This table holds the outward shift of the neighbours and maximum shift of a host atom that I calculated for 11 point defects in crystals that contain chlorine. The calculations were done with MACE-MPA-0+D3(BJ) in MACE 0.3.16.

| crystal | crystal structure | defect | mean outward shift of neighbours (Å) | max. shift of a host atom (Å) |
|---|---|---|---|---|
| AgCl | rock salt | Ag vacancy, cell of 31 atoms | 0.1 | 0.07 |
| ZrPCl | P3m1 | Cl vacancy, +2.4% biaxial strain in the (0001) plane, cell of 26 atoms | 0.1 | 0.10 |
| ZrHfN2Cl2 | R3m | N vacancy (next to 1 Hf and 3 Zr), cell of 23 atoms | 0.0 | 0.11 |
| Zn3CdCl8 | R-3m | Cd-on-Zn antisite, cell of 24 atoms | 0.1 | 0.14 |
| K4NaCl5 | I4/m | K vacancy, cell of 29 atoms | 0.1 | 0.21 |
| Zr4BrN4Cl3 | – | Br-on-Cl antisite (site 2 of 2), sheet, cell of 36 atoms | 0.0 | 0.04 |
| HfTiN2Cl2 | Pmm2 | N vacancy (site 1 of 2), cell of 23 atoms | 0.2 | 0.28 |
| Ta2Br5Cl3 | Cm | Br vacancy (site 2 of 3), cell of 29 atoms | 0.4 | 0.45 |
| NaClO4 | Cmcm | Na vacancy, cell of 35 atoms | 0.0 | 0.16 |
| Mg2BrCl3 | P3m1 | Cl vacancy (site 3 of 3), cell of 23 atoms | 0.1 | 0.12 |
| CdCl2 | R-3m | Cl vacancy, cell of 47 atoms | 0.3 | 0.26 |

Of all the crystals, the Br vacancy in Ta2Br5Cl3 has the largest maximum shift of a host atom, at 0.45 Å, and the Br-on-Cl antisite in Zr4BrN4Cl3 has the smallest, at 0.04 Å. Sorting by maximum shift of a host atom shows a tendency: the crystals with a larger maximum shift of a host atom mostly have a larger outward shift of the neighbours. An exception is the Na vacancy in NaClO4: its maximum shift of a host atom (0.16 Å) is larger than that of the Ag vacancy in AgCl (0.07 Å), yet its outward shift of the neighbours (0.0 Å) is smaller than that of the Ag vacancy in AgCl (0.1 Å).